The table lists 17 point defects in crystals that contain silicon. For each, it gives the distance to the site's neighbours and density of states near the Fermi level. All values were calculated with LDA in GPAW 26.7.0.

\begin{tabular}{lrrrr}
\hline
crystal & crystal structure & defect & mean distance to neighbours (Å) & DOS within 0.4 eV of the Fermi level (states/eV per atom) \\
\hline
TiSi & Cmmm & 25\% Hf & 2.76 & 0.600 \\
TiTaSi2 & P-6m2 & 25\% Zr & 2.81 & 0.524 \\
Zr5SiSb3 & P6\_3/mcm & 16.7\% Sn & 3.14 & 0.436 \\
NiSi & P2\_13 & 25\% Sn & 2.54 & 0.409 \\
W2Si3C5 & P3m1 & 20\% N & 2.01 & 0.402 \\
WMoSi3Ge & P4mm & 16.7\% Zn, +2\% biaxial strain in the (001) plane & 2.67 & 0.377 \\
Hf3Si3P8 & Imm2 & Zr-doped, cell of 28 atoms & 2.60 & 0.350 \\
SiGeSn2 & Pmm2 & 25\% As, +0.5\% biaxial strain in the (001) plane & 2.58 & 0.330 \\
HfTiSi4 & Amm2 & 25\% Ga & 2.65 & 0.289 \\
WSi2 & I4/mmm & 20\% Ti & 2.59 & 0.265 \\
W2Si3Ge & Aem2 & 16.7\% Al & 2.64 & 0.239 \\
NiSi2 & fluorite & Co-doped, cell of 24 atoms & 2.29 & 0.238 \\
Si3Ge2C & I-4m2 & 25\% Sb & 2.50 & 0.217 \\
Si5GeSnC5 & P3m1 & 20\% B & 2.10 & 0.164 \\
Si2Ge3C & Imm2 & 16.7\% Bi & 2.48 & 0.163 \\
Si7Ge6C & Cm & 7.14\% Ga & 2.39 & 0.134 \\
Si2GeSn & P3m1 & C-doped, cell of 32 atoms & 2.16 & 0.094 \\
\hline
\end{tabular}

Compare the distance to the site's neighbours with the density of states near the Fermi level. Crystals with a larger distance to the site's neighbours mostly have a higher density of states near the Fermi level too. This is a tendency, not a rule. Not every pair fits. W2Si3Ge with 16.7% Al has the larger distance to the site's neighbours, 2.64 Å compared with 2.01 Å for W2Si3C5 with 20% N. Its density of states near the Fermi level, 0.239 states/eV per atom, is lower than the 0.402 states/eV per atom of W2Si3C5 with 20% N. HfTiSi4 with 25% Ga and NiSi with 25% Sn likewise go against the tendency. The distance to the site's neighbours of HfTiSi4 with 25% Ga is 2.65 Å, and that of NiSi with 25% Sn is 2.54 Å. The larger distance to the site's neighbours belongs to HfTiSi4 with 25% Ga. Even so, HfTiSi4 with 25% Ga has the lower density of states near the Fermi level. Its value is 0.289 states/eV per atom, compared with 0.409 states/eV per atom for NiSi with 25% Sn. Consider the crystals that contain carbon. There are 5 of them. On average their distance to the site's neighbours is 2.30 Å, against 2.62 Å for the others.